# Crystals that contain germanium: elastic constant C13, elastic constant C11, bulk modulus and elastic constant C44

Below, 8 crystals that contain germanium with their elastic constant C13, elastic constant C11, bulk modulus and elastic constant C44, each value calculated at the PET-OMat-S+D3(BJ) level in UPET 0.3.1.

```
crystal	C13 (GPa)	C11 (GPa)	bulk modulus (GPa)	C44 (GPa)
Cu2GeCl6 (R-3)	2.09	54.6	20.5	9.81
Zr3Ge3N8 (R3)	15.01	118.5	57.5	55.33
GeSn3Se4S4 (P3m1)	15.76	113.6	36.1	9.13
Ge3Sn3N8 (P-6)	26.06	132.3	81.9	47.98
GeSn5C4 (I-4)	71.31	175.7	100.8	89.01
Si3Ge3N8 (R-3m)	81.94	585.7	265.8	184.39
HfGe5N8 (R-3m)	95.10	437.7	205.7	134.75
Zr2Pt2SiGe (R3m)	111.51	251.4	161.1	58.12
```

- The highest elastic constant C13 in the table belongs to Zr2Pt2SiGe (111.51 GPa), the lowest to Cu2GeCl6 (2.09 GPa).
- Crystals with a higher bulk modulus tend to have a higher elastic constant C13 as well, though not without exceptions.
- The tendency breaks for Si3Ge3N8 and Zr2Pt2SiGe. Although the bulk modulus of Si3Ge3N8 (265.8 GPa) is higher than that of Zr2Pt2SiGe (161.1 GPa), the elastic constant C13 of Si3Ge3N8 (81.94 GPa) is lower than that of Zr2Pt2SiGe (111.51 GPa).